## Results for crystals that contain oxygen: effective electron mass and band gap

The following table holds calculated values of the effective electron mass and band gap for 8 crystals that contain oxygen. The calculations were done with PBE in SIESTA 5.4.2. The crystal structures had been relaxed with PBEsol before these calculations were made. Unlike the other columns, the mean atomic mass follows from the formula and not from the calculations.

\begin{tabular}{lrrr}
\hline
crystal & electron mass (mₑ) & band gap (eV) & mean atomic mass (u) \\
\hline
Nb2O5 (C2/c) & 1.2 & 2.495 & 38 \\
KLiNb2O6 (R3) & 1.0 & 2.666 & 33 \\
Lu2AlBiO6 (I4/m) & 0.6 & 1.424 & 68 \\
SnCO4 (C2/m) & 0.5 & 1.391 & 32 \\
RbLaSi2O6 (P4/mmm) & 0.3 & 2.391 & 38 \\
Mg2ZrHfO6 (P4/mmm) & 0.2 & 0.733 & 41 \\
NaLaSn2O6 (P4/mmm) & 0.2 & 1.495 & 50 \\
MnGa2O4 (spinel) & 0.2 & 0.570 & 37 \\
\hline
\end{tabular}

The band gap is largest for KLiNb2O6 (2.666 eV) and smallest for MnGa2O4 (0.570 eV). Where the band gap is larger, the effective electron mass is mostly larger too. This does not hold for RbLaSi2O6 and Lu2AlBiO6. The band gap of RbLaSi2O6 is larger (2.391 eV against 1.424 eV), but its effective electron mass is smaller, at 0.3 mₑ against 0.6 mₑ. As is usual for PBE, the calculated band gaps are expected to be smaller than measured ones.